**Outward shift of the neighbours, defect formation energy and maximum shift of a host atom of carbon vacancies**

This table covers 6 carbon vacancies. It shows outward shift of the neighbours, defect formation energy and maximum shift of a host atom. Each value is a PBE result from CP2K 2026.2.

```
crystal   crystal structure                                               defect  mean outward shift of neighbours (Å)  defect formation energy (eV)  max. shift of a host atom (Å)
SnC                  P6_3mc            C vacancy (site 1 of 2), cell of 31 atoms                                 −0.06                           2.0                          0.100
TaC                  P6_3mc            C vacancy (site 2 of 2), cell of 31 atoms                                 −0.19                           1.4                          0.202
Si3Pb2C5                 C2            C vacancy (site 2 of 3), cell of 29 atoms                                  0.19                           1.0                          0.280
TaSiC2               P6_3mc  C vacancy (next to 3 Si and 1 Ta), cell of 31 atoms                                 −0.12                           2.0                          0.325
Ge3C                   P3m1            C vacancy (site 1 of 2), cell of 31 atoms                                 −0.14                          −0.6                          0.524
Si4GeC                 P3m1                          C vacancy, cell of 23 atoms                                 −0.23                          −1.4                          1.403
```

At the top of the range is the C vacancy in Si4GeC, with the largest maximum shift of a host atom: 1.403 Å. At the bottom is the C vacancy in SnC, with 0.100 Å. As a rule, a larger maximum shift of a host atom goes with a lower defect formation energy. Some crystals may not follow it. Take the C vacancy in TaSiC2 and the C vacancy in TaC. The C vacancy in TaSiC2 has the larger maximum shift of a host atom, 0.325 Å against 0.202 Å. But its defect formation energy is higher, 2.0 eV against 1.4 eV. Split the table in two. The 3 crystals that contain silicon average 0.669 Å in maximum shift of a host atom, the others 0.275 Å. Each defect is neutral. The energies count atoms as exchanged with the pure elements.